We calculated the mean nearest-neighbour distance and formation energy of 15 crystals of space group Imm2 with PBEsol, using CP2K 2026.2. The results are collected in the table. One column, the mean atomic mass, comes from the formula rather than from the calculations.

| crystal | mean nearest-neighbour distance (Å) | formation energy (eV/atom) | mean atomic mass (u) |
|---|---|---|---|
| SiSn2 | 2.6646 | 0.139 | 89 |
| Si7Ge3Sn4 | 2.4921 | 0.138 | 64 |
| In3Sb2P | 2.6592 | -0.093 | 103 |
| In2B3PN4 | 1.8454 | -0.110 | 35 |
| Hg3Te2Se | 2.7348 | -0.144 | 156 |
| CoPtRuSi6 | 2.3467 | -0.461 | 58 |
| Ga2B3PN4 | 1.7714 | -0.518 | 26 |
| Al2B3PN4 | 1.7548 | -0.890 | 17 |
| Al2InN3 | 1.9393 | -0.976 | 35 |
| TaNbP2 | 2.5185 | -1.055 | 84 |
| KAlRu2O6 | 1.9244 | -1.430 | 36 |
| SiGeSn2O8 | 1.8722 | -1.832 | 39 |
| ReWMo2O12 | 1.8159 | -1.968 | 47 |
| MgAl2Ga2CdO8 | 1.9659 | -2.293 | 33 |
| SrCaTa2O6 | 2.1111 | -3.014 | 59 |

If one sorts the crystals by mean nearest-neighbour distance, the mean atomic mass mostly increases along with it: a larger mean nearest-neighbour distance tends to come with a higher mean atomic mass. Compare MgAl2Ga2CdO8 with ReWMo2O12. The mean nearest-neighbour distance of MgAl2Ga2CdO8 is larger (1.9659 Å against 1.8159 Å), while its mean atomic mass is lower (33 u against 47 u), contrary to the tendency. The series Al2B3PN4 1.7548 Å, Ga2B3PN4 1.7714 Å, In2B3PN4 1.8454 Å replaces one element by the next heavier member of its group each time. The mean nearest-neighbour distance grows with every replacement.